Calculated band gaps for crystals of two elements

For 14 crystals of two elements, band gaps were computed using WC in GPAW 26.7.0, and the results are collected below. Structures used here were first relaxed at the PBEsol level. The column for mean atomic mass is taken from the formula of each crystal.

| crystal | band gap (eV) | mean atomic mass (u) |
|---|---|---|
| SiO2 (P3_221) | 5.8 | 20.03 |
| HfO2 (P4_2/nmc) | 4.6 | 70.16 |
| BeS (zinc blende) | 4.0 | 20.54 |
| SeO2 (P4_12_12) | 2.6 | 36.99 |
| SiC (P3m1) | 2.0 | 20.05 |
| CaC2 (C2/c) | 1.8 | 21.37 |
| Ta2O5 (I4/mmm) | 1.6 | 63.13 |
| SiGe (Cm) | 0.5 | 50.36 |
| Si3Ge5 (P3m1) | 0.2 | 55.93 |
| NaCd2 (cubic Laves) | 0.0 | 82.60 |
| Fe3Pt (Cu3Au type) | 0.0 | 90.65 |
| NbMo3 (Cmmm) | 0.0 | 95.19 |
| AlSb (NiAs type) | 0.0 | 74.37 |
| NiAu4 (Im-3m) | 0.0 | 169.31 |

Broadly, where the mean atomic mass is higher, the band gap is smaller. Compare HfO2 with CaC2. The mean atomic mass of HfO2 is 70.16 u, that of CaC2 21.37 u, and yet the band gap of HfO2 (4.6 eV) is larger than that of CaC2 (1.8 eV). Similar mean atomic mass, different band gap: SiO2 has 20.03 u and 5.8 eV, SiC has 20.05 u and 2.0 eV. Splitting the table, the 4 crystals that contain oxygen give a mean band gap of 3.6 eV, and the remaining ones 0.8 eV.